This section reports the surface energy, density of states near the Fermi level, net spin moment per atom and work function of 14 films that contain iron. The values were calculated with GPAW, using PBEsol.

| crystal | crystal structure | film | surface energy (J/m²) | DOS within 0.2 eV of the Fermi level (states/eV per atom) | net moment per atom (μB) | work function (eV) |
|---|---|---|---|---|---|---|
| MnFeB2(100) | Pmn2_1 | 7.4 Å | 3.48 | 0.493 | 0.777 | 4.85 |
| MnFe6(100) | C2/m | 13.1 Å | 3.11 | 1.126 | 2.061 | 4.39 |
| MnFe2Co(110) | P4mm | 5.9 Å | 2.98 | 1.324 | 2.120 | 4.91 |
| FeCo4(100) | C2/m | 7.1 Å | 2.90 | 0.998 | 1.877 | 4.73 |
| FeMo(010) | Cmme | 6.3 Å | 2.87 | 0.973 | 1.028 | 4.73 |
| Fe3Ni2(001) | Immm | 13.1 Å | 2.56 | 0.946 | 1.829 | 4.58 |
| AlFe(110) | CsCl type | 8.3 Å | 2.21 | 0.936 | 0.681 | 4.63 |
| Fe2NiSi(110) | F-43m | 5.9 Å | 2.18 | 0.817 | 1.155 | 4.87 |
| Fe2SiGe(010) | Pmn2_1 | 5.5 Å | 2.16 | 0.763 | 0.966 | 4.83 |
| VFe2N3(11-20) | P3m1 | 6.0 Å | 1.76 | 0.801 | 0.101 | 4.85 |
| MnFeGe4(100) | I422 | 8.8 Å | 1.75 | 0.712 | 0.469 | 4.63 |
| Fe2O3(10-11) | R-3c | 7.8 Å | 1.64 | 0.635 | 0.793 | 5.19 |
| Fe2As(100) | P4/nmm | 3.6 Å | 1.48 | 0.813 | 1.533 | 4.56 |
| MnGaFeBi(100) | Pmn2_1 | 8.2 Å | 1.07 | 0.663 | 1.291 | 4.32 |

The net spin moments per atom roughly follow the densities of states near the Fermi level, with the larger net spin moments per atom found mostly among the crystals of higher density of states near the Fermi level. Compare AlFe(110) and MnGaFeBi(100): the density of states near the Fermi level is higher for AlFe(110) (0.936 states/eV per atom against 0.663 states/eV per atom), whereas the net spin moment per atom of AlFe(110) is smaller (0.681 μB against 1.291 μB). This does not follow the tendency. For Fe2NiSi(110) and VFe2N3(11-20), the densities of states near the Fermi level agree closely (0.817 states/eV per atom and 0.801 states/eV per atom), while the net spin moment per atom is 1.155 μB for the first and 0.101 μB for the second.